The values in this table were calculated, not taken from elsewhere: maximum shift of a host atom and defect formation energy for 10 fluorine interstitials, from SevenNet-0 runs in SevenNet 0.13.0.

<table>
<tr><th>crystal</th><th>crystal structure</th><th>defect</th><th>max. shift of a host atom (Å)</th><th>defect formation energy (eV)</th></tr>
<tr><td>SnTe</td><td>rock salt</td><td>F interstitial, cell of 33 atoms</td><td>0.4</td><td>-2.35</td></tr>
<tr><td>PbSe</td><td>rock salt</td><td>F interstitial, cell of 33 atoms</td><td>0.4</td><td>-2.35</td></tr>
<tr><td>ScAlN2</td><td>R3m</td><td>F interstitial, cell of 29 atoms</td><td>0.1</td><td>-1.93</td></tr>
<tr><td>ZnS</td><td>wurtzite</td><td>F interstitial, cell of 37 atoms</td><td>0.2</td><td>-1.62</td></tr>
<tr><td>CeO2</td><td>fluorite</td><td>F interstitial, cell of 25 atoms</td><td>0.1</td><td>-0.55</td></tr>
<tr><td>Sc3AlO6</td><td>R3</td><td>F interstitial, cell of 41 atoms</td><td>0.2</td><td>-0.20</td></tr>
<tr><td>Al2O3</td><td>C2/m</td><td>F interstitial, cell of 31 atoms</td><td>0.5</td><td>0.43</td></tr>
<tr><td>CdF2</td><td>fluorite</td><td>F interstitial, cell of 25 atoms</td><td>0.1</td><td>0.50</td></tr>
<tr><td>MgZn3O4</td><td>Pm-3m</td><td>F interstitial, cell of 33 atoms</td><td>1.5</td><td>0.80</td></tr>
<tr><td>MgO</td><td>rock salt</td><td>F interstitial, cell of 33 atoms</td><td>0.3</td><td>0.92</td></tr>
</table>

There was no clear trend between the maximum shift of a host atom and the defect formation energy in this set.